Computed minimum direct gaps for crystals of two elements

The minimum direct gaps below are computed values. We got them with SCAN in GPAW, for 17 crystals of two elements. The structures weren't relaxed with the same method. That was done beforehand with r2SCAN. The mean atomic mass isn't a calculated result. It follows straight from the formula.

```
crystal            minimum direct gap (eV)  mean atomic mass (u)
PbSe (P6_3/mmc)                       1.33                143.09
WSi2 (P6_222)                         0.96                 80.00
InN (rock salt)                       1.15                 64.41
BBr3 (P6_3/m)                         0.96                 62.63
SiGe3 (P-6m2)                         0.32                 61.49
SiGe (wurtzite)                       0.77                 50.36
GaP (zinc blende)                     2.34                 50.35
ZnS (zinc blende)                     2.65                 48.72
ZnO (wurtzite)                        1.16                 40.69
Si3Ge (Pmn2_1)                        0.64                 39.22
CrSi2 (P6_422)                        0.83                 36.06
ZnO2 (Pa-3)                           3.01                 32.46
CaF2 (Pmc2_1)                         7.34                 26.02
CaF2 (rutile)                         7.43                 26.02
CaF2 (P4/mmm)                         6.39                 26.02
SiO2 (P6_222)                         6.46                 20.03
BeO (P4_2/mnm)                        8.05                 12.51
```

Put the minimum direct gap next to the mean atomic mass. Mostly, when one goes up, the other goes down. But look at PbSe and Si3Ge. PbSe has the larger minimum direct gap, 1.33 eV against 0.64 eV. Yet its mean atomic mass is higher: 143.09 u against 39.22 u.